## Table of density and volume per atom for crystals that contain silicon

For 10 crystals that contain silicon, density and volume per atom were computed at the PBE level with VASP, as listed below. The mean atomic mass is not a calculated result. It follows from the formula.

```
crystal            density (g/cm³)  mean atomic mass (u)  volume per atom (Å³)
SiBN2 (P4/mmm)                 3.8                  16.7                  7.34
Si3C2 (P-6m2)                  3.4                  21.7                 10.62
AlSi2N (P3m1)                  2.6                  24.3                 15.44
CaSi2N2 (Immm)                 2.7                  24.9                 15.50
Si7Ge (R-3m)                   2.7                  33.7                 20.77
PrBe3Si (C2/m)                 4.0                  39.2                 16.43
Sc4Si (Pm-3m)                  2.8                  41.6                 24.61
Fe4Si (P-6m2)                  6.6                  50.3                 12.71
Ti3Pd2Si (P6/mmm)              5.7                  64.1                 18.81
Si3Sn2 (I-43m)                 5.1                  64.3                 21.11
```

The volume per atom is largest for Sc4Si at 24.61 Å³ and smallest for SiBN2 at 7.34 Å³. Crystals with a higher mean atomic mass mostly have a larger volume per atom as well. Counterexample: Fe4Si, mean atomic mass 50.3 u, volume per atom 12.71 Å³, against Si7Ge, mean atomic mass 33.7 u, volume per atom 20.77 Å³. The mean atomic mass is higher for Fe4Si, the volume per atom smaller. Mean volume per atom: 12.76 Å³ for the 3 entries that contain nitrogen, 17.87 Å³ for the rest.